**Transverse speed of sound, elastic constant C12 and Young's modulus across a set of crystals of space group I4/mmm that contain selenium**

The table lists transverse speed of sound, elastic constant C12 and Young's modulus for 6 crystals of space group I4/mmm that contain selenium. All values were calculated with PBE in VASP 6.6.1.

| crystal | transverse speed of sound (km/s) | C12 (GPa) | Young's modulus (GPa) |
|---|---|---|---|
| BaLi2Se2 | 2.21 | 8.13 | 54.09 |
| BaCu2Se2 | 1.76 | 19.17 | 53.22 |
| BaAg2Se2 | 1.63 | 24.85 | 47.54 |
| SnPb4Se5 | 1.92 | 47.73 | 69.61 |
| Sn4PbSe5 | 2.11 | 48.44 | 70.64 |
| Pb3SeS2 | 1.94 | 49.09 | 71.65 |

Crystals with a higher elastic constant C12 mostly have a higher Young's modulus as well. BaAg2Se2 and BaLi2Se2 are an example of an exception. Although the elastic constant C12 of BaAg2Se2 is higher, at 24.85 GPa against 8.13 GPa, its Young's modulus is lower, at 47.54 GPa against 54.09 GPa. The elastic constant C12 is highest for Pb3SeS2 (49.09 GPa) and lowest for BaLi2Se2 (8.13 GPa). Averaged over the 3 crystals that contain lead, the elastic constant C12 is 48.42 GPa. Averaged over the others, it is 17.38 GPa.